This exercise uses calculated data for 10 crystals of space group R-3m. The table gives elastic constant C12, volume per atom, formation energy and elastic constant C33, obtained with AM05 in SIESTA.

| crystal | C12 (GPa) | volume per atom (Å³) | formation energy (eV/atom) | C33 (GPa) |
|---|---|---|---|---|
| MgSn2Bi2 | 31 | 29.9 | -0.01 | 50.8 |
| MgSn2As2 | 35 | 24.2 | -0.24 | 71.2 |
| Na3AgO2 | 35 | 19.8 | -0.88 | 46.3 |
| AgAu3O2 | 75 | 17.3 | 0.11 | 103.2 |
| Cd2NF | 81 | 14.4 | -0.56 | 118.7 |
| InCuO2 | 73 | 13.9 | -1.06 | 320.6 |
| Cu3AgO2 | 72 | 13.8 | -0.26 | 130.8 |
| Zr2BC | 124 | 13.5 | -0.71 | 316.5 |
| AlNi | 107 | 12.2 | -0.42 | 363.7 |
| ScAlN2 | 117 | 9.8 | -1.78 | 503.7 |

- Compare any two crystals in the table. In most cases, the one with the larger volume per atom has the lower elastic constant C12.
- AgAu3O2 and Cu3AgO2 run against this tendency. Although AgAu3O2 has the larger volume per atom (17.3 Å³, compared with 13.8 Å³ for Cu3AgO2), its elastic constant C12 of 75 GPa is higher than the 72 GPa of Cu3AgO2.
- The elastic constant C12 ranges from 31 GPa for MgSn2Bi2 to 124 GPa for Zr2BC. So Zr2BC has the highest value, and MgSn2Bi2 has the lowest.